The table below lists the minimum direct gap, ionisation energy, mean nearest-neighbour distance and electron affinity of 19 films that contain germanium, calculated with r2SCAN in the unnamed plane-wave code.

```
crystal          crystal structure    film  minimum direct gap (eV)  ionisation energy (eV)  mean nearest-neighbour distance (Å)  electron affinity (eV)
LaTaSiGeO8(100)              I-4m2   3.5 Å                      2.4                   6.957                                 1.76                   4.588
SrGeF6(110)                  Fm-3m  14.9 Å                      5.7                   8.274                                 1.87                   2.544
Cu2GeS3(100)                  Imm2   7.5 Å                      0.3                   5.298                                 2.21                   4.965
Ag2HgGeSe4(100)              I-42m  14.7 Å                      0.8                   6.057                                 2.45                   5.373
ZrGe2O6(11-20)               P-31m   9.8 Å                      4.2                   7.852                                 1.87                   3.631
GeSn3C2(11-20)                P3m1   3.8 Å                      0.9                   4.925                                 2.16                   4.103
MgGeO3(10-11)                  R-3   8.2 Å                      3.1                   6.139                                 1.85                   3.060
Ag2GeTeS2(010)                Imm2  17.8 Å                      0.5                   5.176                                 2.38                   4.686
Si4GeC(110)                    P-1  13.8 Å                      0.3                   5.016                                 2.01                   4.771
MgAg2GeTe4(100)              I-42m   9.5 Å                      0.6                   5.385                                 2.63                   4.865
Zn2GeSnAs4(100)                I-4   5.7 Å                      0.2                   5.109                                 2.43                   4.869
Mg2Ge(110)            antifluorite   9.0 Å                      0.6                   3.936                                 2.71                   3.321
SiGeO4(100)                   Cmmm   9.2 Å                      3.4                   8.159                                 1.76                   4.743
ZrGeO4(010)                   Cmmm  13.5 Å                      1.8                   7.662                                 1.92                   5.828
MgGeN2(11-20)                 P3m1   6.4 Å                      1.5                   5.209                                 1.84                   3.750
CdGeAsP(11-20)                 R3m   4.1 Å                      1.3                   5.628                                 2.36                   4.364
GeSnO4(001)                 P2_1/c   7.7 Å                      1.7                   7.527                                 1.86                   5.820
GeO2(0001)                  P3_221  19.0 Å                      4.3                   8.732                                 1.74                   4.529
Al2Ga2GeO8(001)               C2/m  15.2 Å                      2.2                   6.993                                 1.82                   4.843
```

At 5.7 eV, the minimum direct gap of SrGeF6(110) is the largest in the set. At the other end, Zn2GeSnAs4(100) has a minimum direct gap of 0.2 eV. The minimum direct gap and the ionisation energy broadly move together: crystals with a larger minimum direct gap mostly show a higher ionisation energy.

The tendency does not hold for GeSn3C2(11-20) and Cu2GeS3(100). The minimum direct gap is 0.9 eV for GeSn3C2(11-20) and 0.3 eV for Cu2GeS3(100), while the ionisation energy is 4.925 eV and 5.298 eV respectively, so the ionisation energy of GeSn3C2(11-20) is lower. MgGeO3(10-11) and ZrGeO4(010) provide a further counter-example. The minimum direct gap is larger for MgGeO3(10-11) than for ZrGeO4(010), at 3.1 eV and 1.8 eV respectively, whereas the ionisation energy of MgGeO3(10-11) (6.139 eV) is lower than that of ZrGeO4(010) (7.662 eV). The mean minimum direct gap is 2.9 eV among the 8 crystals that contain oxygen and 1.2 eV among the rest.